The table lists elastic constant C11, bulk modulus and minimum direct gap for 9 crystals with the spinel structure, calculated with r2SCAN in VASP 6.6.1.

| crystal | C11 (GPa) | bulk modulus (GPa) | minimum direct gap (eV) |
|---|---|---|---|
| Ge2SiN4 | 472.14 | 275.4 | 2.23 |
| SiSn2N4 | 401.46 | 229.6 | 2.04 |
| MgAl2O4 | 289.22 | 204.2 | 6.24 |
| Mg2SiO4 | 352.19 | 195.8 | 5.99 |
| Mg2SnO4 | 216.73 | 160.8 | 2.70 |
| Al2CdSe4 | 90.57 | 71.9 | 2.08 |
| HgAl2Se4 | 87.92 | 70.9 | 0.93 |
| In2CdSe4 | 71.86 | 60.8 | 0.84 |
| Y2CdSe4 | 75.94 | 58.2 | 1.08 |

The elastic constant C11 is highest for Ge2SiN4, at 472.14 GPa, and lowest for In2CdSe4, at 71.86 GPa. The bulk modulus and the elastic constant C11 tend to rise together: a higher bulk modulus mostly comes with a higher elastic constant C11. The trend fails for MgAl2O4 against Mg2SiO4. Bulk modulus: 204.2 GPa and 195.8 GPa. Elastic constant C11: 289.22 GPa and 352.19 GPa. So MgAl2O4 has the higher bulk modulus, yet its elastic constant C11 is lower. Among the 3 crystals that contain silicon, the mean elastic constant C11 is 408.60 GPa. Among the others it is 138.71 GPa.